Crystals that contain sulfur: calculated volume per atom, band gap, effective hole mass and formation energy

For 10 crystals that contain sulfur, the table gives the volume per atom, band gap, effective hole mass and formation energy. These values come from calculations with r2SCAN, carried out in VASP 6.6.1.

\begin{tabular}{lrrrr}
\hline
crystal & volume per atom (Å³) & band gap (eV) & hole mass (mₑ) & formation energy (eV/atom) \\
\hline
Cd3Se2S (R3) & 27.727 & 1.2 & 0.305 & -0.763 \\
Ba2Ca2BiPS (I4mm) & 33.843 & 0.7 & 0.301 & -1.486 \\
SrHfS3 (P3m1) & 23.446 & 1.5 & 0.693 & -1.838 \\
Al2CdS2O2 (Imma) & 14.275 & 1.7 & 0.569 & -1.727 \\
Zn6Cd6Te2SeS9 (P31m) & 24.178 & 1.2 & 0.345 & -0.783 \\
SiGeSn2Se4S4 (C2) & 27.951 & 2.2 & 0.857 & -0.455 \\
Mg5HgS6 (P3m1) & 23.155 & 1.8 & 0.548 & -1.411 \\
Mg8TeSe3S4 (P3m1) & 25.150 & 1.9 & 0.491 & -1.482 \\
TaCu3Se2S2 (Cmm2) & 21.742 & 1.9 & 0.696 & -0.672 \\
AlInHgTe2S2 (C2) & 29.769 & 1.2 & 0.344 & -0.604 \\
\hline
\end{tabular}

The largest effective hole mass in the table belongs to SiGeSn2Se4S4, at 0.857 mₑ, and the smallest to Ba2Ca2BiPS, at 0.301 mₑ. As a rule, though not a strict one, the crystals with a larger band gap are also those with a larger effective hole mass.

The tendency does not always hold. For Mg8TeSe3S4 the band gap is 1.9 eV, for SrHfS3 it is 1.5 eV. The effective hole mass of Mg8TeSe3S4 is 0.491 mₑ, which is smaller than the 0.693 mₑ of SrHfS3. Grouping by whether they contain tellurium, we find a mean effective hole mass of 0.393 mₑ for the 3 that do and 0.567 mₑ for those that do not.

These results say nothing about whether every crystal here can be made, and some of them exist only on paper.